## Films that contain silver, computed ionisation energy, mean nearest-neighbour distance and minimum direct gap

The table lists ionisation energy, mean nearest-neighbour distance and minimum direct gap for 16 films that contain silver. All values were calculated with r2SCAN in the unnamed code.

| crystal | crystal structure | film | ionisation energy (eV) | mean nearest-neighbour distance (Å) | minimum direct gap (eV) |
|---|---|---|---|---|---|
| LiAgCl2(10-10) | R-3m | 8.6 Å | 6.18 | 2.4323 | 2.435 |
| InAgS2(010) | Pna2_1 | 4.1 Å | 6.17 | 2.4059 | 2.551 |
| AgCl(001) | rock salt | 5.5 Å | 6.04 | 2.7098 | 2.790 |
| Ag3AsS4(100) | Pmn2_1 | 7.7 Å | 6.01 | 2.2896 | 1.830 |
| InAgSe2(110) | I-42d | 10.7 Å | 5.89 | 2.5756 | 1.330 |
| ZnGaAgSe3(010) | Cm | 6.0 Å | 5.85 | 2.4093 | 1.980 |
| BaTiAg2S4(010) | I222 | 7.0 Å | 5.84 | 2.4274 | 1.515 |
| Na3Ag2Cl5(010) | Immm | 11.0 Å | 5.55 | 2.7447 | 2.778 |
| Ag2SiSe3(010) | Cmc2_1 | 10.8 Å | 5.54 | 2.3600 | 1.608 |
| Ag3PSe4(100) | Pmn2_1 | 3.9 Å | 5.53 | 2.3461 | 1.584 |
| CuAgI2(11-20) | P3m1 | 10.8 Å | 5.23 | 2.6237 | 1.738 |
| Ag2GeTeS2(010) | Imm2 | 17.8 Å | 5.18 | 2.3756 | 0.490 |
| Ag2S(100) | P4_32_12 | 4.5 Å | 5.10 | 2.4890 | 0.801 |
| KAgSb2S4(100) | C2 | 13.6 Å | 5.04 | 2.5375 | 1.781 |
| AgSbS(100) | Pnma | 6.2 Å | 4.93 | 2.4399 | 1.077 |
| CsAg3S2(100) | C2/m | 14.6 Å | 4.14 | 2.6497 | 0.823 |

The ionisation energy varies without clear relation to the mean nearest-neighbour distance. The mean nearest-neighbour distance is almost equal for LiAgCl2(10-10) (2.4323 Å) and AgSbS(100) (2.4399 Å). The ionisation energy is not: 6.18 eV for LiAgCl2(10-10), 4.93 eV for AgSbS(100).